## Properties of crystals of space group P3m1: maximum zone-centre phonon frequency without LO shift, volume per atom and Fermi velocity

Using VASP, the maximum zone-centre phonon frequency without LO shift, volume per atom and Fermi velocity of 12 crystals of space group P3m1 were calculated with PBEsol. The results are tabulated below.

\begin{tabular}{lrrr}
\hline
crystal & max. phonon at Γ, no LO shift (cm⁻¹) & volume per atom (Å³) & mean Fermi velocity (×10⁵ m/s) \\
\hline
Ta2GeSn & 241.92 & 21.96 & 4.236 \\
ZrMoN & 559.44 & 13.80 & 5.674 \\
AgPdSnSb & 193.58 & 21.40 & 8.554 \\
ZnCdNiSn & 264.43 & 18.57 & 7.654 \\
NiIr2Ru & 267.32 & 13.14 & 3.568 \\
AlCoAg2 & 330.39 & 14.57 & 3.886 \\
Ni2SeS & 378.03 & 16.61 & 4.044 \\
Al2CuAg & 335.91 & 14.98 & 8.647 \\
NbVN2 & 656.70 & 11.61 & 2.711 \\
Cu2AsBr & 286.82 & 19.67 & 5.423 \\
InNiAg2 & 235.61 & 16.44 & 5.470 \\
MnFeNi & 343.54 & 10.17 & 2.797 \\
\hline
\end{tabular}

At the top of the range in maximum zone-centre phonon frequency without LO shift stands NbVN2 with 656.70 cm⁻¹. At the bottom stands AgPdSnSb with 193.58 cm⁻¹. Where the maximum zone-centre phonon frequency without LO shift is higher, the volume per atom is usually smaller. An exception is seen for Ni2SeS and NiIr2Ru: Ni2SeS has the higher maximum zone-centre phonon frequency without LO shift of the two (378.03 cm⁻¹ against 267.32 cm⁻¹), yet its volume per atom is larger (16.61 Å³ against 13.14 Å³). A mean maximum zone-centre phonon frequency without LO shift of 233.31 cm⁻¹ is found for the 3 crystals that contain tin. For the others, the mean is 377.08 cm⁻¹. A similar maximum zone-centre phonon frequency without LO shift, 264.43 cm⁻¹ for ZnCdNiSn and 267.32 cm⁻¹ for NiIr2Ru, is accompanied by a clearly different volume per atom: 18.57 Å³ and 13.14 Å³ respectively.